Using VASP with r2SCAN, we calculated the band gap, electron affinity and ionisation energy of 8 films with (100) faces that contain oxygen. Here are the numbers. All calculations start from structures relaxed with PBEsol.

| crystal | crystal structure | film | band gap (eV) | electron affinity (eV) | ionisation energy (eV) |
|---|---|---|---|---|---|
| GeO2(100) | rutile | 11.1 Å | 2.716 | 6.132 | 8.8 |
| SnO2(100) | P4_2/mnm | 11.9 Å | 1.966 | 6.496 | 8.5 |
| SiO2(100) | P4_12_12 | 10.1 Å | 3.085 | 4.992 | 8.1 |
| TiO2(100) | rutile | 11.5 Å | 2.473 | 5.552 | 8.0 |
| ZrTiO4(100) | Pmn2_1 | 5.8 Å | 4.601 | 3.274 | 7.9 |
| ZrHfO4(100) | P2_1 | 10.1 Å | 3.855 | 3.535 | 7.4 |
| ZrO2(100) | P4_2/nmc | 10.8 Å | 3.990 | 2.049 | 6.0 |
| HfO2(100) | P4_2/nmc | 8.9 Å | 3.779 | 1.550 | 5.3 |

There is a tendency for a larger band gap to come with a smaller electron affinity, with some exceptions. For ZrTiO4(100) against HfO2(100) it works the other way: the larger band gap belongs to ZrTiO4(100) (4.601 eV against 3.779 eV), but the electron affinity of ZrTiO4(100) is larger (3.274 eV against 1.550 eV). Looking at the band gap, ZrTiO4(100) comes out on top with 4.601 eV, and SnO2(100) comes last with 1.966 eV.